## Films with (11-20) faces: density of states near the Fermi level and work function

This table lists 16 films with (11-20) faces. For each one it gives the density of states near the Fermi level and work function. All values were calculated with PBEsol in VASP.

| crystal | crystal structure | film | DOS within 0.2 eV of the Fermi level (states/eV per atom) | work function (eV) |
|---|---|---|---|---|
| Co2AsI(11-20) | P-6m2 | 9.0 Å | 1.0 | 4.62 |
| Nb2Al(11-20) | P6_3/mmc | 4.6 Å | 1.0 | 4.55 |
| Ni3Ge2(11-20) | P-6m2 | 7.7 Å | 0.6 | 4.90 |
| CoRu(11-20) | R-3m | 6.5 Å | 1.4 | 4.62 |
| HfTa(11-20) | R-3m | 9.1 Å | 1.3 | 3.44 |
| Zr2Al(11-20) | P6_3/mmc | 4.9 Å | 1.6 | 3.90 |
| HfNiSi4(11-20) | R-3m | 3.7 Å | 0.5 | 4.34 |
| FePd(11-20) | R-3m | 5.4 Å | 0.9 | 4.53 |
| ScInCu(11-20) | P6_3/mmc | 9.0 Å | 0.9 | 4.34 |
| VSi2(11-20) | P6_222 | 9.8 Å | 0.7 | 4.37 |
| CrCdSe2(11-20) | R3m | 8.3 Å | 0.2 | 4.84 |
| TaNbC(11-20) | P3m1 | 6.2 Å | 0.9 | 3.56 |
| HfTiN2(11-20) | P-6m2 | 6.0 Å | 0.5 | 3.96 |
| ZrHfCO(11-20) | R3m | 6.5 Å | 0.6 | 3.37 |
| PtSn(11-20) | NiAs type | 4.1 Å | 0.5 | 4.70 |
| AlAuSn2(11-20) | P-3m1 | 9.0 Å | 0.4 | 4.30 |

Compare the work function with the density of states near the Fermi level. There's no clear pattern in this table. Here's a pair worth a look. Work function: 3.90 eV for Zr2Al(11-20), 3.96 eV for HfTiN2(11-20). Close. Density of states near the Fermi level: 1.6 states/eV per atom and 0.5 states/eV per atom. Not close. Which crystal has the largest work function? That's Ni3Ge2(11-20), at 4.90 eV. The smallest belongs to ZrHfCO(11-20), at 3.37 eV.